What follows is a table of density and lattice parameter a for 6 crystals of space group P3m1 that contain molybdenum, computed with SCAN in VASP.

| crystal | density (g/cm³) | a (Å) |
|---|---|---|
| W4MoAs4C | 13.00 | 3.20 |
| NbWMo | 12.69 | 4.51 |
| Al4Ir2Ru2Mo | 8.87 | 4.06 |
| HfTi2Mo3N6 | 8.82 | 2.90 |
| Cr4MoAs4C | 7.96 | 3.08 |
| TiVMoN3 | 7.01 | 2.93 |

- NbWMo has the largest lattice parameter a in the table, at 4.51 Å. The smallest lattice parameter a belongs to HfTi2Mo3N6, at 2.90 Å.
- On the whole, the density goes up with the lattice parameter a: where the lattice parameter a is larger, the density is mostly higher too.
- An example that does not fit is NbWMo, whose lattice parameter a of 4.51 Å is larger than the 3.20 Å of W4MoAs4C, while its density, at 12.69 g/cm³, is lower than the 13.00 g/cm³ of W4MoAs4C.